In the table, 6 crystals that contain gallium appear with their linear thermal expansion coefficient at 300 K, density of states near the Fermi level and entropy at 298 K. Each value was calculated with PBEsol in VASP.

| crystal | linear thermal expansion at 300 K (×10⁻⁶/K) | DOS within 0.2 eV of the Fermi level (states/eV per atom) | entropy at 298 K (J/(K·mol of atoms)) |
|---|---|---|---|
| GaInAs2 (R-3m) | 19.45 | 0.549 | 43.6 |
| TaGaNi2 (Heusler) | 11.20 | 0.545 | 37.0 |
| Ga2SbP (P3m1) | 6.28 | 0.055 | 33.0 |
| Li2GaPd (F-43m) | 18.32 | 0.359 | 28.0 |
| Ga4SbN3 (P-43m) | 6.83 | 0.276 | 25.9 |
| Ga2PN (P3m1) | 6.25 | 0.086 | 22.9 |

On the whole, the linear thermal expansion coefficient at 300 K was larger where the density of states near the Fermi level was higher. Comparing TaGaNi2 with Li2GaPd gave a counterexample. The density of states near the Fermi level of TaGaNi2, 0.545 states/eV per atom, was higher than that of Li2GaPd, 0.359 states/eV per atom, whereas its linear thermal expansion coefficient at 300 K, 11.20 ×10⁻⁶/K, was smaller than the 18.32 ×10⁻⁶/K found for Li2GaPd. Of all entries, GaInAs2 had the highest density of states near the Fermi level (0.549 states/eV per atom) and Ga2SbP the lowest density of states near the Fermi level (0.055 states/eV per atom). Although their densities of states near the Fermi level were close (0.549 states/eV per atom for GaInAs2, 0.545 states/eV per atom for TaGaNi2), the linear thermal expansion coefficients at 300 K differed clearly: 19.45 ×10⁻⁶/K against 11.20 ×10⁻⁶/K.